# Crystals of space group P-3m1 that contain carbon: elastic constant C13, lattice parameter a and Young's modulus

Here we consider 17 crystals of space group P-3m1 that contain carbon and report their elastic constant C13, lattice parameter a and Young's modulus, which were calculated at the SevenNet-l3i5 level with SevenNet 0.13.0.

```
crystal	C13 (GPa)	a (Å)	Young's modulus (GPa)
Al2SnC2	34	3.440	74.14
Al2PbC2	59	3.469	107.28
Hf8Al4CN3	105	3.262	163.81
Ti3Cr3Al2C4	128	3.014	202.65
Ti3Al2Mo3C4	138	3.053	207.64
CaAl2C2	46	3.470	215.21
HfW2C3	269	3.148	236.88
Hf3Ta3Al6C10	122	3.299	289.55
Hf3Nb3Al6C10	120	3.300	293.92
Hf3V3Al6C10	111	3.270	304.29
TaNbC2	174	3.151	339.35
ZrHf2C2N	142	3.286	349.25
HfTi2CN2	139	3.120	354.79
HfV2C3	191	3.088	404.31
Hf2VC3	152	3.194	411.51
Hf2TaC3	168	3.244	416.63
Hf2TiC3	142	3.229	422.50
```

A higher elastic constant C13 generally goes along with a higher Young's modulus in this set. An example of an exception is provided by HfW2C3 and HfTi2CN2. The elastic constant C13 is higher for HfW2C3 (269 GPa) than for HfTi2CN2 (139 GPa), but the Young's modulus is lower for HfW2C3, at 236.88 GPa against 354.79 GPa.

The comparison of Ti3Al2Mo3C4 with Hf3V3Al6C10 gives a further case of this kind. With an elastic constant C13 of 138 GPa, Ti3Al2Mo3C4 lies above Hf3V3Al6C10 at 111 GPa, and still its Young's modulus (207.64 GPa) is lower than that of Hf3V3Al6C10 (304.29 GPa). Among these crystals, HfW2C3 has the highest elastic constant C13, at 269 GPa, while Al2SnC2 has the lowest, at 34 GPa. The series Hf3V3Al6C10 111 GPa, Hf3Nb3Al6C10 120 GPa, Hf3Ta3Al6C10 122 GPa shows the elastic constant C13 rising at every step as one element descends its group. If we separate the 9 crystals that contain aluminium from the rest, their mean elastic constant C13 is 96 GPa, against 172 GPa for the others.